# Table of density of states near the Fermi level and Fermi velocity for crystals of four elements

For 8 crystals of four elements, the table gives the density of states near the Fermi level and Fermi velocity as calculated in VASP 6.6.1 at the revTPSS level. All structures had been relaxed beforehand with PBEsol. The mean atomic mass was obtained from the formula and is not an output of the runs.

```
crystal   structure  mean atomic mass (u)  DOS within 0.2 eV of the Fermi level (states/eV per atom)  mean Fermi velocity (×10⁵ m/s)
TiNbCN          R3m                 41.70                                                        0.3                            6.51
ZrNbCN          R3m                 52.54                                                        0.3                            6.86
TiTaCN          R3m                 63.71                                                        0.3                            6.92
CaLiAlHg      F-43m                 68.65                                                        0.2                            5.20
AlInSbP        Pmm2                 73.63                                                        0.4                            9.48
HfNbCN          R3m                 74.35                                                        0.3                            6.95
CdNiTeSe        R3m                 94.42                                                        1.0                            3.72
PdPtSbAs       P3m1                124.55                                                        0.5                            6.25
```

The mean atomic mass does not follow the Fermi velocity in any clear way here. AlInSbP has the highest Fermi velocity in the table, 9.48 ×10⁵ m/s, and CdNiTeSe has the lowest Fermi velocity, 3.72 ×10⁵ m/s.